Effective hole mass, band gap and formation energy for crystals of space group Pm

This table lists effective hole mass, band gap and formation energy for 15 crystals of space group Pm. All values were calculated with PBEsol in VASP 6.6.1. Not every crystal listed here is known to be synthesizable. Some are hypothetical.

| crystal | hole mass (mₑ) | band gap (eV) | formation energy (eV/atom) |
|---|---|---|---|
| BaZr2PbO6 | 0.7 | 3.32 | −2.979 |
| LiNbBi2O6 | 2.4 | 2.47 | −1.881 |
| ScAl3N4 | 3.0 | 3.53 | −1.522 |
| Y2Sc3Al2InN8 | 0.5 | 0.65 | −1.453 |
| Al6GaInN8 | 0.9 | 2.45 | −1.182 |
| ScAl4Ga3N8 | 0.8 | 3.02 | −1.175 |
| Mg6Te3Se2S | 0.7 | 1.85 | −1.029 |
| MgZn7S8 | 0.4 | 2.22 | −0.882 |
| Zn4CdHgS6 | 0.3 | 1.13 | −0.656 |
| YGaIn2N4 | 1.9 | 0.65 | −0.521 |
| Si3CN4 | 0.6 | 0.79 | −0.505 |
| Zn3CdTe2Se2 | 0.2 | 0.56 | −0.495 |
| Cd10Te8SeS | 0.1 | 0.32 | −0.398 |
| Al4In2As5P | 0.2 | 1.13 | −0.355 |
| K6Au2Si3Ge5 | 0.5 | 0.59 | −0.215 |

The band gap ranges from 0.32 eV for Cd10Te8SeS to 3.53 eV for ScAl3N4. Crystals with a higher formation energy mostly have a smaller band gap. Compare MgZn7S8 with Y2Sc3Al2InN8. The formation energy of MgZn7S8, −0.882 eV/atom, is higher than the −1.453 eV/atom of Y2Sc3Al2InN8. The band gap of MgZn7S8, 2.22 eV, is larger than the 0.65 eV of Y2Sc3Al2InN8. This goes against the tendency. For the 3 crystals that contain cadmium, the band gap averages 0.67 eV. For all others it averages 1.89 eV.